## Calculated volume per atom and density of crystals of space group P3m1 that contain phosphorus

The volume per atom and density of 19 crystals of space group P3m1 that contain phosphorus were calculated with PET-OMat-S in UPET 0.3.1 and are tabulated below. Mean atomic masses derive from the formulas, not from the calculations.

\begin{tabular}{lrrr}
\hline
crystal & mean atomic mass (u) & volume per atom (Å³) & density (g/cm³) \\
\hline
CeZnCuP2 & 66.20 & 18.6 & 5.909 \\
In2PN & 68.66 & 21.0 & 5.421 \\
In6Sb2P3N & 86.61 & 27.7 & 5.198 \\
CoNiPBr & 57.13 & 18.3 & 5.173 \\
MnZnPI & 69.55 & 22.6 & 5.105 \\
Ga2In2As3P & 78.10 & 25.9 & 5.001 \\
Ga6As3P2N & 59.92 & 20.8 & 4.795 \\
GaIn3P4 & 67.26 & 25.1 & 4.457 \\
Ga3InAsP3 & 61.48 & 23.0 & 4.443 \\
B6As3P2N & 30.47 & 12.0 & 4.222 \\
B2AsP & 31.88 & 12.9 & 4.112 \\
GaBSbP3 & 49.20 & 20.0 & 4.089 \\
AlIn2P3 & 58.26 & 24.5 & 3.956 \\
AlGaAsP & 50.65 & 22.2 & 3.783 \\
Al2GaSbP2 & 51.23 & 23.6 & 3.610 \\
AlB2AsP2 & 30.91 & 15.4 & 3.341 \\
Al2InBP4 & 37.94 & 19.8 & 3.182 \\
Al5BPN5 & 20.56 & 10.9 & 3.120 \\
Al3SbP2 & 44.11 & 23.7 & 3.096 \\
\hline
\end{tabular}

The mean atomic mass broadly follows the volume per atom: crystals whose volume per atom is larger mostly have a higher mean atomic mass. The tendency does not hold for Al3SbP2 and CeZnCuP2: the volume per atom of Al3SbP2 is larger (23.7 Å³ against 18.6 Å³), while its mean atomic mass is lower (44.11 u against 66.20 u).